### Table of densities: crystals of space group P422

The table gives densities for 9 crystals of space group P422, calculated with PBEsol in VASP 6.6.1. The column of mean atomic mass needs no calculation, only the formula.

```
crystal     density (g/cm³)  mean atomic mass (u)
CsK3Ag4F12              4.7                  45.5
Cs3KAg4F12              5.4                  54.9
Cr8B3C                  7.1                  38.4
ZrHfSn2O8               7.9                  52.9
Nb8AlNi2Si              8.0                  76.3
Nb8GaNi2Si              8.4                  79.9
In8Ni2AgAu              9.4                 111.7
In8AgAuPd2              9.6                 119.7
CoPtW8Si2              16.9                 148.4
```

The lowest density is that of CsK3Ag4F12, 4.7 g/cm³. The highest is that of CoPtW8Si2, 16.9 g/cm³. The density and the mean atomic mass broadly rise together in this table.

Not every pair follows the tendency. Cr8B3C has a higher density than CsK3Ag4F12 (7.1 g/cm³ and 4.7 g/cm³), but its mean atomic mass is lower (38.4 u and 45.5 u). Why is CsK3Ag4F12 less dense than Cr8B3C when its atoms are heavier? They take up more room, at 16.194 Å³ per atom against 8.996 Å³. Density is mean atomic mass over volume per atom, and here the volume wins.

Calculations of this kind do not show whether all of these crystals can be made. Some exist only on paper.